**Calculated electronic permittivity and band gap of crystals that contain aluminium**

Calculations with PBE in VASP yield the electronic permittivity and band gap of the 9 crystals that contain aluminium in the table. The crystal structures had been relaxed beforehand with PBEsol. Unlike the other columns, the mean atomic mass is fixed by the formula alone.

| crystal | mean atomic mass (u) | electronic relative permittivity | band gap (eV) |
|---|---|---|---|
| AlBN2 (P-4m2) | 16.5 | 4.812 | 3.1 |
| Al2CS (P3m1) | 24.5 | 7.113 | 1.6 |
| AlN (wurtzite) | 20.5 | 4.509 | 4.2 |
| ScAlInN3 (P3m1) | 38.1 | 8.075 | 1.7 |
| Al3InN4 (P3m1) | 31.5 | 5.305 | 1.4 |
| AlSb (zinc blende) | 74.4 | 11.730 | 1.2 |
| Al2InAsP2 (P3m1) | 50.9 | 9.279 | 1.4 |
| AlGa2InO6 (R3) | 37.7 | 4.174 | 2.7 |
| AlBN2 (C2) | 16.5 | 4.941 | 2.6 |

Where the electronic permittivity is higher, the band gap is mostly smaller. An exception is ScAlInN3: its electronic permittivity is higher than that of Al3InN4 (8.075 against 5.305), yet its band gap is larger (1.7 eV against 1.4 eV).

In the table, the highest electronic permittivity belongs to AlSb (11.730) and the lowest electronic permittivity to AlGa2InO6 (4.174). Among the crystals, 5 contain nitrogen. Their mean electronic permittivity is 5.528, that of the others 8.074.